**Films with (100) faces that contain palladium, with calculated mean nearest-neighbour distance, density of states near the Fermi level, maximum atomic spin moment and work function**

Listed below are 12 films with (100) faces that contain palladium with their mean nearest-neighbour distance, density of states near the Fermi level, maximum atomic spin moment and work function, as calculated with PBEsol in VASP.

```
crystal        crystal structure                     film  mean nearest-neighbour distance (Å)  DOS within 0.2 eV of the Fermi level (states/eV per atom)  max. spin moment of an atom (μB)  work function (eV)
Ni4Pd(100)                  C2/m                    3.6 Å                                 2.40                                                        2.0                              0.81                4.94
Ni2Pd(100)                  Immm                    3.9 Å                                 2.40                                                        1.8                              0.85                4.68
CoPd(100)                      –   8 Å, Pd at the surface                                 2.43                                                        1.1                              2.05                4.60
FeNi2Pd(100)              I4/mmm                    3.6 Å                                 2.43                                                        1.2                              3.02                4.87
Ni3Pd(100)                  Pmmn                    4.1 Å                                 2.44                                                        1.8                              0.75                5.16
FeCo2Pd2(100)               C2/m                   10.9 Å                                 2.46                                                        1.0                              2.88                4.88
FeNi4Pd2(100)               C2/m                   12.7 Å                                 2.46                                                        1.3                              2.97                4.79
Ni3Pd2(100)                 C2/m                    7.3 Å                                 2.48                                                        1.7                              0.83                5.02
Ni3CuPd2(100)                  –  13 Å, Cu at the surface                                 2.48                                                        1.4                              0.78                4.95
Ni3AuPd2(100)                  –  13 Å, Au at the surface                                 2.51                                                        1.4                              0.79                5.34
Fe2PdPt(100)              I4/mmm                    5.7 Å                                 2.60                                                        0.9                              3.12                4.91
PdPt3Ru(100)                   –   8 Å, Ru at the surface                                 2.62                                                        1.5                              0.82                5.09
```

- Of the crystals listed, Ni4Pd(100) had the highest density of states near the Fermi level, 2.0 states/eV per atom, and Fe2PdPt(100) had the lowest density of states near the Fermi level, 0.9 states/eV per atom.
- The crystals with the higher density of states near the Fermi level generally had the smaller maximum atomic spin moment.
- Compared with Ni3CuPd2(100), Ni2Pd(100) had a higher density of states near the Fermi level, 1.8 states/eV per atom against 1.4 states/eV per atom, but a larger maximum atomic spin moment, 0.85 μB against 0.78 μB, contrary to the tendency.
- Ni3Pd2(100) and Ni3AuPd2(100) likewise did not follow the tendency: with 1.7 states/eV per atom against 1.4 states/eV per atom, Ni3Pd2(100) had the higher density of states near the Fermi level, while its maximum atomic spin moment was larger, at 0.83 μB against 0.79 μB for Ni3AuPd2(100).
- Averaged over the 4 crystals that contain iron, the density of states near the Fermi level was 1.1 states/eV per atom, and over the rest 1.6 states/eV per atom.